Table of elastic constant C11, lattice parameter a and elastic constant C12 for crystals with the half-Heusler structure

This table lists the elastic constant C11, lattice parameter a and elastic constant C12 of 9 crystals with the half-Heusler structure, as calculated with PBEsol in VASP 6.6.1.

| crystal | C11 (GPa) | a (Å) | C12 (GPa) |
|---|---|---|---|
| NbInPt | 242.7 | 6.20 | 130 |
| BaICl | 42.8 | 7.80 | 17 |
| YGaPb | 59.5 | 6.82 | 44 |
| NbTlPt | 225.9 | 6.25 | 132 |
| ZnAgP | 117.0 | 5.90 | 80 |
| MgAuSn | 111.3 | 6.42 | 61 |
| NbRhGe | 265.7 | 5.91 | 156 |
| AlAgGe | 83.0 | 6.11 | 76 |
| NbGaPt | 251.2 | 5.99 | 151 |

As a rule, a larger lattice parameter a goes with a lower elastic constant C12 in this table, though not in every case. One exception is NbTlPt: its lattice parameter a is larger than that of ZnAgP (6.25 Å against 5.90 Å), yet its elastic constant C12 is higher (132 GPa against 80 GPa). Averaged over the 4 crystals that contain niobium, the lattice parameter a is 6.09 Å. For the rest it is 6.61 Å. The series NbGaPt 5.99 Å, NbInPt 6.20 Å, NbTlPt 6.25 Å changes one element down a group, and each step raises the lattice parameter a.